## Crystals of space group R3m: effective hole mass, elastic constant C33 and elastic constant C12

Listed here are 9 crystals of space group R3m with their effective hole mass, elastic constant C33 and elastic constant C12. All values were calculated with PBEsol in Quantum ESPRESSO 7.5.

```
crystal    hole mass (mₑ)  C33 (GPa)  C12 (GPa)
ScAl2GaN4            0.70     546.01        130
AlGaO3               0.81     376.46        208
Y2ScGaN4             0.58     361.00        139
YScIn2N4             0.41     344.64        111
GaBP2                0.26     282.26         52
Sc2CdO4              1.32     239.20        142
Si3Ge                0.18     182.86         49
YInS2                0.29      90.86         27
YAsO3                2.28      62.93         99
```

On the whole, the elastic constant C12 follows the effective hole mass, with a larger effective hole mass usually accompanied by a higher elastic constant C12. For YAsO3 and Y2ScGaN4, the tendency is reversed. Although YAsO3 has the larger effective hole mass (2.28 mₑ against 0.58 mₑ), its elastic constant C12 of 99 GPa is lower than that of Y2ScGaN4, 139 GPa. Averaged over the 3 crystals that contain oxygen, the effective hole mass is 1.47 mₑ, compared with 0.40 mₑ for the rest.